Crystals of space group Cm: mean nearest-neighbour distance and density

We run UPET with PET-OMat-S on 11 crystals of space group Cm and report their calculated mean nearest-neighbour distance and density in the table. The column for mean atomic mass follows directly from each formula and involves no calculation of the crystal.

| crystal | mean atomic mass (u) | mean nearest-neighbour distance (Å) | density (g/cm³) |
|---|---|---|---|
| Si5Ge2Sn3 | 64 | 2.48 | 4.25 |
| Si2Ge3Sn2C | 65 | 2.29 | 4.94 |
| Ta2NbCN2 | 82 | 2.10 | 11.58 |
| Cd3Cu3SeS5 | 64 | 2.36 | 4.80 |
| AlGaIn2Sb4 | 102 | 2.74 | 5.08 |
| AlGaIn2N4 | 48 | 1.98 | 5.85 |
| Cd5HgS6 | 80 | 2.57 | 5.03 |
| HfMoAs4 | 96 | 2.62 | 8.59 |
| ScAlN2 | 25 | 1.95 | 3.37 |
| GeSnC3 | 45 | 1.82 | 6.10 |
| Ge3C2 | 48 | 1.94 | 5.67 |

The mean nearest-neighbour distance reaches its maximum for AlGaIn2Sb4 (2.74 Å) and its minimum for GeSnC3 (1.82 Å). A higher mean atomic mass tends to go with a larger mean nearest-neighbour distance in this set. Ta2NbCN2 and Si5Ge2Sn3 run against this tendency: Ta2NbCN2 has the higher mean atomic mass of the two (82 u against 64 u), yet its mean nearest-neighbour distance, 2.10 Å, is smaller than that of Si5Ge2Sn3, 2.48 Å.